This table gives the distance to the site's neighbours and change in volume per atom of 16 point defects in crystals that contain tantalum. The values come from r2SCAN+D3(BJ) calculations run in VASP.

```
crystal     crystal structure                      defect  mean distance to neighbours (Å)  change in volume (%)
TaW3Te2S6                P3m1   I-doped, cell of 36 atoms                             3.12                   0.6
Ta2Se                  P4/nmm                    12.5% Sb                             3.02                   2.2
TaWSeS3                  P3m1                    5.56% Sb                             2.89                   1.8
TaS2                      R3m  Sb-doped, cell of 24 atoms                             2.85                   1.2
Ta2W2TeSe7                 Cm   I-doped, cell of 24 atoms                             2.78                   1.5
TaSe2                P6_3/mmc  Sc-doped, cell of 24 atoms                             2.66                   2.1
TaMo3Se8                P-6m2  Br-doped, cell of 36 atoms                             2.63                   0.0
TaMoS4                   Pmmn  As-doped, cell of 24 atoms                             2.58                   0.5
TaSnSeS3                   Pm  Ga-doped, cell of 24 atoms                             2.56                  -1.8
TaMoSe3S                 P3m1  As-doped, cell of 24 atoms                             2.55                   0.8
Ta2Mo2Se7S               P3m1                    14.3% As                             2.50                  -0.5
TaMoSe2S2               P-6m2  Nb-doped, cell of 24 atoms                             2.47                   0.0
Ta3MoSe8                   Cm                     12.5% P                             2.44                  -0.8
TaWTeS3                  P3m1   V-doped, cell of 24 atoms                             2.39                  -1.3
TaMoTeS3                 P3m1   N-doped, cell of 24 atoms                             2.03                  -1.1
Ta2CuS4                  P3m1   C-doped, cell of 28 atoms                             1.92                  -0.9
```

The change in volume per atom ranges from -1.8 % for Ga-doped TaSnSeS3 to 2.2 % for Ta2Se with 12.5% Sb. The distance to the site's neighbours and the change in volume per atom tend to rise together. Where the distance to the site's neighbours is larger, the change in volume per atom is mostly larger too. I-doped TaW3Te2S6 and Sc-doped TaSe2 form an exception. The distance to the site's neighbours of I-doped TaW3Te2S6 is 3.12 Å, against 2.66 Å for Sc-doped TaSe2. The change in volume per atom of I-doped TaW3Te2S6 is 0.6 %, which is smaller than the 2.1 % of Sc-doped TaSe2. Ga-doped TaSnSeS3 is a further exception. Its distance to the site's neighbours is larger than that of Ta3MoSe8 with 12.5% P, at 2.56 Å against 2.44 Å. Its change in volume per atom is nevertheless smaller, at -1.8 % against -0.8 %. Ga-doped TaSnSeS3 and As-doped TaMoSe3S have nearly the same distance to the site's neighbours, at 2.56 Å and 2.55 Å. Their values of the change in volume per atom differ clearly, at -1.8 % and 0.8 %.